Using UPET 0.3.1, the lattice parameter b, formation energy and mean nearest-neighbour distance of the 10 crystals of space group F222 that contain silicon collected in this table were computed with PET-OMAD-S.

| crystal | b (Å) | formation energy (eV/atom) | mean nearest-neighbour distance (Å) |
|---|---|---|---|
| ZrTiSi4 | 8.39 | -0.63 | 2.5957 |
| ZrTiSi2Ge2 | 8.56 | -0.58 | 2.6372 |
| TiNbSi2Ge2 | 8.44 | -0.56 | 2.5744 |
| ScNbSi4 | 8.37 | -0.56 | 2.5802 |
| Sr10Si3Ge3 | 11.34 | -0.51 | 3.0760 |
| HfTiSi2Ge2 | 8.53 | -0.55 | 2.6275 |
| TiMoSi4 | 8.14 | -0.61 | 2.5037 |
| HfNbSi4 | 8.40 | -0.63 | 2.5877 |
| TiSiGe | 8.36 | -0.58 | 2.5706 |
| TiTaSi4 | 8.25 | -0.63 | 2.5311 |

With 3.0760 Å, Sr10Si3Ge3 shows the largest mean nearest-neighbour distance in the table, while the smallest mean nearest-neighbour distance, 2.5037 Å, belongs to TiMoSi4. Crystals with a larger mean nearest-neighbour distance tend to have a larger lattice parameter b as well. This does not hold for ZrTiSi4 compared with TiNbSi2Ge2. With a larger mean nearest-neighbour distance, 2.5957 Å versus 2.5744 Å, ZrTiSi4 nonetheless has a smaller lattice parameter b, 8.39 Å versus 8.44 Å.